**Computed maximum instantaneous d-shell moment, Sommerfeld coefficient and quasiparticle mass enhancement for a set of crystals that contain sulfur**

Here we look at 8 crystals that contain sulfur. Their maximum instantaneous d-shell moment, Sommerfeld coefficient and quasiparticle mass enhancement, as listed below, are results of calculations with PBEsol+DMFT, performed in w2dynamics. It should be mentioned that the crystal structures were taken from an earlier relaxation with r2SCAN+D3(BJ). DMFT describes the paramagnet at 600 K.

| crystal | max. instantaneous moment of a d shell (μB) | Sommerfeld coefficient γ (mJ/(K²·mol of atoms)) | mass enhancement |
|---|---|---|---|
| TaNbS4 (P-6m2) | 1.691 | 2.18 | 1.10 |
| TaNbS4 (P-3m1) | 1.690 | 2.19 | 1.09 |
| NbS2 (Cmcm) | 1.689 | 2.68 | 1.18 |
| NbSnS4 (P2/m) | 1.671 | 1.50 | 1.14 |
| NbSn3S8 (P-3m1) | 1.663 | 1.51 | 1.21 |
| TiWS4 (Cm) | 1.514 | 1.20 | 1.04 |
| TiSeS (P6_3mc) | 1.458 | 0.51 | 1.09 |
| TiS2 (Pa-3) | 1.439 | 0.64 | 1.15 |

Of the crystals in the table, TaNbS4 (P-6m2) has the largest maximum instantaneous d-shell moment, 1.691 μB, and TiS2 has the smallest, 1.439 μB. The table suggests a connection between maximum instantaneous d-shell moment and Sommerfeld coefficient. Crystals with a larger maximum instantaneous d-shell moment usually show a larger Sommerfeld coefficient as well.

Not every crystal fits this picture. For TaNbS4 (P-6m2) the maximum instantaneous d-shell moment is 1.691 μB, which is larger than the 1.689 μB of NbS2, but for NbS2 the Sommerfeld coefficient is 2.68 mJ/(K²·mol of atoms), and that of TaNbS4 (P-6m2), 2.18 mJ/(K²·mol of atoms), is smaller. It is useful to divide the table into two groups. For the 5 crystals that contain niobium, the mean maximum instantaneous d-shell moment is 1.681 μB. For the other crystals it is 1.470 μB.